### Basal-plane phonon-limited resistivity at 300 K, c-axis product of resistivity and mean free path, lattice parameter a and electron–phonon coupling constant for a set of crystals of space group P-4m2 that contain antimony

We calculated the basal-plane phonon-limited resistivity at 300 K, c-axis product of resistivity and mean free path, lattice parameter a and electron–phonon coupling constant of 7 crystals of space group P-4m2 that contain antimony with PBEsol, using the unnamed code, and collected the results in the table below.

| crystal | basal-plane phonon-limited resistivity at 300 K (μΩ cm) | c-axis product of resistivity and mean free path (×10⁻¹⁶ Ω m²) | a (Å) | electron–phonon coupling λ |
|---|---|---|---|---|
| In2Cu2SnSb | 10.3 | 11.8 | 4.505 | 0.4 |
| In2Au2SnSb | 20.5 | 13.1 | 4.685 | 0.6 |
| In2Ni2SnSb | 12.8 | 19.1 | 4.372 | 0.3 |
| Zr2CuSb3 | 32.5 | 37.6 | 3.876 | 0.5 |
| Zr2PdSb3 | 28.1 | 69.4 | 3.914 | 0.5 |
| Zr2GaSb3 | 19.8 | 94.2 | 3.893 | 0.3 |
| Zr2AlSb3 | 20.3 | 126.2 | 3.905 | 0.3 |

The c-axis product of resistivity and mean free path is largest for Zr2AlSb3 (126.2 ×10⁻¹⁶ Ω m²) and smallest for In2Cu2SnSb (11.8 ×10⁻¹⁶ Ω m²). The lattice parameter a and the c-axis product of resistivity and mean free path mostly move in opposite directions here. A crystal with a larger lattice parameter a usually has a smaller c-axis product of resistivity and mean free path. For Zr2AlSb3 against Zr2CuSb3 it works the other way: the larger lattice parameter a belongs to Zr2AlSb3 (3.905 Å against 3.876 Å), but the c-axis product of resistivity and mean free path of Zr2AlSb3 is larger (126.2 ×10⁻¹⁶ Ω m² against 37.6 ×10⁻¹⁶ Ω m²). For Zr2PdSb3 the lattice parameter a is 3.914 Å and for Zr2AlSb3 it is 3.905 Å, which is nearly the same. The c-axis products of resistivity and mean free path differ clearly, though, at 69.4 ×10⁻¹⁶ Ω m² and 126.2 ×10⁻¹⁶ Ω m². If we take only the 3 crystals that contain indium, the mean c-axis product of resistivity and mean free path is 14.7 ×10⁻¹⁶ Ω m². For the rest it is 81.9 ×10⁻¹⁶ Ω m².